## Calculated band gaps of crystals of space group Cmmm

We compute the band gaps of 8 crystals of space group Cmmm with PBEsol, using VASP, and collect the results in the table below. Before computing these values, we optimize the structures with r2SCAN. We obtain the mean atomic mass from the chemical formula, not from the calculations.

| crystal | band gap (eV) | mean atomic mass (u) |
|---|---|---|
| ZrTa2NbN4 | 0.000 | 75 |
| Hf3NbO8 | 0.000 | 63 |
| HfSnO4 | 2.305 | 60 |
| BaSr2Ti3O9 | 1.742 | 40 |
| AgRe2 | 0.000 | 160 |
| HfGeO4 | 1.598 | 53 |
| SiGeO4 | 3.223 | 27 |
| Hf3TiO8 | 1.654 | 59 |

The band gap and the mean atomic mass run in opposite directions: where the band gap is larger, the mean atomic mass is usually lower. One exception is HfSnO4: its band gap is larger than that of HfGeO4 (2.305 eV against 1.598 eV), yet its mean atomic mass is higher (60 u against 53 u).

As is common for PBEsol, the calculated band gaps tend to be smaller than the measured values.